**Calculated volume per atom, formation energy and net spin moment per atom outside the frozen 4f shells for crystals that contain iron**

Using PBE in VASP 6.6.1, we computed the volume per atom, formation energy and net spin moment per atom outside the frozen 4f shells of 10 crystals that contain iron. The table summarizes these results.

| crystal | volume per atom (Å³) | formation energy (eV/atom) | net moment per atom, without frozen 4f (μB) |
|---|---|---|---|
| DyEr7Tl3Fe (P6_3mc) | 26.79 | -0.252 | 0.000 |
| Tb5Fe4Sb4 (R3m) | 22.55 | -0.320 | 0.509 |
| HoTlFe (Pnma) | 21.56 | 0.075 | 0.602 |
| Nd3Fe6Bi2Sb3 (Pmmn) | 21.24 | -0.223 | 0.011 |
| Ho2FeSi3 (P6_3/mmc) | 18.25 | -0.676 | 0.000 |
| Pr3Zn2Fe6 (Im-3m) | 17.47 | 0.038 | 1.053 |
| ErFeSi (Pnma) | 16.28 | -0.594 | 0.087 |
| SmEr3Fe8As8 (P4/mmm) | 15.82 | -0.616 | 0.000 |
| DyGa4Fe6Au2 (Immm) | 14.87 | -0.203 | 0.953 |
| NdFe9Mo3 (Imm2) | 13.74 | 0.026 | 1.155 |

We observe a positive trend between the formation energy and the net spin moment per atom outside the frozen 4f shells. Exceptions may occur. DyEr7Tl3Fe and ErFeSi form an exception. DyEr7Tl3Fe leads in formation energy, with -0.252 eV/atom against -0.594 eV/atom. Its net spin moment per atom outside the frozen 4f shells is smaller nonetheless, with 0.000 μB against 0.087 μB.

The comparison of HoTlFe with NdFe9Mo3 gives another counterexample. For HoTlFe, the formation energy is 0.075 eV/atom, and for NdFe9Mo3, it is 0.026 eV/atom. Despite the higher formation energy, HoTlFe has a net spin moment per atom outside the frozen 4f shells of 0.602 μB, which is smaller than the 1.155 μB of NdFe9Mo3. The formation energy spans from -0.676 eV/atom for Ho2FeSi3 to 0.075 eV/atom for HoTlFe.

Calculations of this kind do not establish that each crystal can be made. Some of these crystals exist only on paper.